### Calculated values of minimum direct gap and effective electron mass, crystals that contain phosphorus

Values of minimum direct gap and effective electron mass were calculated for 8 crystals that contain phosphorus using rSCAN in GPAW and are tabulated here. Geometries come from a prior relaxation with PBE.

| crystal | minimum direct gap (eV) | electron mass (mₑ) |
|---|---|---|
| Li3PSe2S2 (Fmm2) | 2.10 | 0.6 |
| Li3PO4 (Pmn2_1) | 6.63 | 0.6 |
| Al5BP6 (Cm) | 1.46 | 0.4 |
| Al2Ga2AsP3 (Fmm2) | 1.94 | 0.4 |
| Al4AsP3 (P-43m) | 1.63 | 0.3 |
| AlGaInP3 (Imm2) | 1.76 | 0.2 |
| AlGaSbP (Pmm2) | 0.65 | 0.2 |
| AlIn2As2P (Cm) | 0.89 | 0.1 |

As a rule, the effective electron mass rises as the minimum direct gap rises, although individual crystals deviate. The tendency does not hold for AlGaInP3 and Al5BP6. Although AlGaInP3 has a larger minimum direct gap (1.76 eV against 1.46 eV), its effective electron mass is smaller (0.2 mₑ against 0.4 mₑ). The minimum direct gap ranges from 0.65 eV for AlGaSbP to 6.63 eV for Li3PO4.